## Surface energy and mean nearest-neighbour distance of films with (110) faces that contain niobium

This table holds surface energy and mean nearest-neighbour distance for 10 films with (110) faces that contain niobium. The values come from SevenNet-l3i5 calculations run in SevenNet.

```
crystal        crystal structure    film  surface energy (J/m²)  mean nearest-neighbour distance (Å)
Nb2Cr2CN(110)               P4mm   8.6 Å                   1.96                                2.027
Ta2NbRu3(110)             P4/mmm   8.7 Å                   1.81                                2.627
TiNbC2(110)               P4/mmm   4.4 Å                   1.75                                2.128
TiNbSi4(110)                F222   6.2 Å                   2.30                                2.506
TaNb(110)              CsCl type   7.0 Å                   1.96                                2.795
NbWGe4(110)                 C2/m  12.4 Å                   1.04                                2.639
TaNb4Mo5(110)             P4/mmm   4.5 Å                   2.17                                2.608
TiNbRu2(110)             Heusler   6.6 Å                   1.64                                2.616
NbAlRu2(110)             Heusler   6.4 Å                   2.28                                2.603
Nb(110)                      bcc  18.5 Å                   1.99                                2.818
```

We see no clear relation between the mean nearest-neighbour distance and the surface energy here. With a mean nearest-neighbour distance of 2.616 Å for TiNbRu2(110) and 2.603 Å for NbAlRu2(110), the two are close in mean nearest-neighbour distance. Their surface energies, 1.64 J/m² and 2.28 J/m², are clearly apart. Of all entries, Nb(110) has the largest mean nearest-neighbour distance (2.818 Å) and Nb2Cr2CN(110) the smallest mean nearest-neighbour distance (2.027 Å).